**Crystals of space group P-6m2: bulk moduli**

Let us work through a set of 10 crystals of space group P-6m2. Their bulk moduli were calculated with the unnamed code at the LDA level and are listed below. The mean atomic mass is not a result of the calculations. It follows directly from the chemical formula.

| crystal | mean atomic mass (u) | bulk modulus (GPa) |
|---|---|---|
| MgRh6P4 | 69.61 | 243 |
| CrN | 33.00 | 412 |
| Ti3Al | 42.65 | 121 |
| WN2 | 70.62 | 387 |
| MoRh | 99.43 | 306 |
| WRu | 142.45 | 341 |
| MoP | 63.46 | 242 |
| MoPt | 145.52 | 311 |
| PtAu | 196.03 | 243 |
| TaRu3 | 121.04 | 307 |

In this set of crystals, knowing the bulk modulus tells us little about the mean atomic mass.